### Films with (110) faces: work function, mean nearest-neighbour distance and surface energy

The work function, mean nearest-neighbour distance and surface energy of 13 films with (110) faces were calculated with PBE in VASP 6.6.1 and are listed below.

| crystal | crystal structure | film | work function (eV) | mean nearest-neighbour distance (Å) | surface energy (J/m²) |
|---|---|---|---|---|---|
| TiN(110) | rock salt | 9.0 Å | 3.1 | 2.051 | 2.6 |
| SnTe(110) | rock salt | 6.8 Å | 4.4 | 3.117 | 0.4 |
| CdTe(110) | rock salt | 6.4 Å | 4.8 | 3.006 | 0.4 |
| Pd(110) | fcc | 13.9 Å | 4.9 | 2.739 | 1.6 |
| Pt(110) | fcc | 8.4 Å | 5.4 | 2.712 | 1.9 |
| Zr2HfCN2(110) | I4mm | 4.6 Å | 2.6 | 2.207 | 1.6 |
| Co2NiIr(110) | Pmmm | 4.2 Å | 5.1 | 2.465 | 2.0 |
| LiPb(110) | CsCl type | 7.4 Å | 3.9 | 3.078 | 0.4 |
| LaAu2Sn(110) | Heusler | 5.1 Å | 3.6 | 3.021 | 0.8 |
| GePb(110) | zinc blende | 11.4 Å | 4.3 | 2.785 | 0.5 |
| TiCoCu2(110) | Pmmm | 8.7 Å | 4.5 | 2.410 | 1.7 |
| ZrNbCN(110) | P4/mmm | 4.6 Å | 2.8 | 2.177 | 1.3 |
| Sn(110) | I4_1/amd | 12.6 Å | 4.3 | 3.050 | 0.5 |

Mean surface energy: 0.6 J/m² for the 3 crystals that contain tin, 1.4 J/m² for the rest. The mean nearest-neighbour distance tends to be smaller where the surface energy is higher. An exception: the surface energy of Pt(110) is higher than that of ZrNbCN(110) (1.9 J/m² against 1.3 J/m²), but its mean nearest-neighbour distance is larger (2.712 Å against 2.177 Å).